# Log entry, crystals that contain nitrogen: formation energy and volume per atom

For this entry we calculated the formation energy and volume per atom of 7 crystals that contain nitrogen, using rSCAN as implemented in VASP. Unlike the other columns, the mean atomic mass is simply worked out from the formula.

| crystal | structure | formation energy (eV/atom) | volume per atom (Å³) | mean atomic mass (u) |
|---|---|---|---|---|
| Sn3N4 | P6_3/m | 0.1669 | 16.6 | 58.88 |
| NbRuCN | P3m1 | −0.1426 | 10.8 | 55.00 |
| Al4SbAsN2 | P-42m | −0.5870 | 16.5 | 41.58 |
| Si3Ge3N8 | R-3m | −0.6512 | 9.1 | 29.59 |
| GaN | wurtzite | −0.6914 | 11.4 | 41.87 |
| ScAlGa2N4 | Pm | −1.1948 | 11.9 | 33.43 |
| YAl2N3 | P-3m1 | −1.4211 | 10.3 | 30.82 |

- Of all the entries, Sn3N4 has the highest formation energy, at 0.1669 eV/atom, and YAl2N3 has the lowest, at −1.4211 eV/atom.
- Crystals with a higher formation energy tend to have a higher mean atomic mass as well, though this is a tendency and not a strict rule.
- For Si3Ge3N8 and ScAlGa2N4 the rule breaks down. The formation energy is −0.6512 eV/atom for Si3Ge3N8 and −1.1948 eV/atom for ScAlGa2N4, while the mean atomic mass is 29.59 u for Si3Ge3N8 and 33.43 u for ScAlGa2N4, so the mean atomic mass of Si3Ge3N8 is lower.
- The mean formation energy is −1.0676 eV/atom among the 3 crystals that contain aluminium and −0.3296 eV/atom among the rest.